## Crystals of two elements: density, effective electron mass and effective hole mass

The following table gives the density, effective electron mass and effective hole mass of 8 crystals of two elements. The values are results of r2SCAN+rVV10 calculations carried out in VASP 6.6.1. Unlike the other quantities, the mean atomic mass requires no calculation beyond the formula.

| crystal | density (g/cm³) | electron mass (mₑ) | mean atomic mass (u) | hole mass (mₑ) |
|---|---|---|---|---|
| SnO2 (rutile) | 6.9 | 0.2 | 50.24 | 1.4 |
| Mg2Ge (antifluorite) | 3.2 | 0.2 | 40.41 | 0.2 |
| As3N5 (Imm2) | 5.5 | 0.3 | 36.85 | 1.4 |
| Si5Sn (P2_1/m) | 3.2 | 0.3 | 43.19 | 0.2 |
| HgSe (Pnma) | 8.5 | 0.3 | 139.78 | 0.6 |
| WSe2 (P6_3/mmc) | 9.2 | 0.5 | 113.93 | 0.8 |
| CO2 (Cmce) | 1.9 | 0.7 | 14.67 | 2.6 |
| SnCl2 (Pnma) | 4.1 | 0.8 | 63.20 | 1.3 |

On the whole, the density is higher where the mean atomic mass is higher. The tendency fails for Si5Sn relative to As3N5: the mean atomic mass is higher for Si5Sn (43.19 u, as against 36.85 u), whereas the density is lower (3.2 g/cm³, as against 5.5 g/cm³). The lower density of Si5Sn compared with As3N5, despite its heavier atoms, is explained by the volume per atom: 22.1 Å³ for Si5Sn against 11.2 Å³ for As3N5. The highest density belongs to WSe2 (9.2 g/cm³) and the lowest to CO2 (1.9 g/cm³).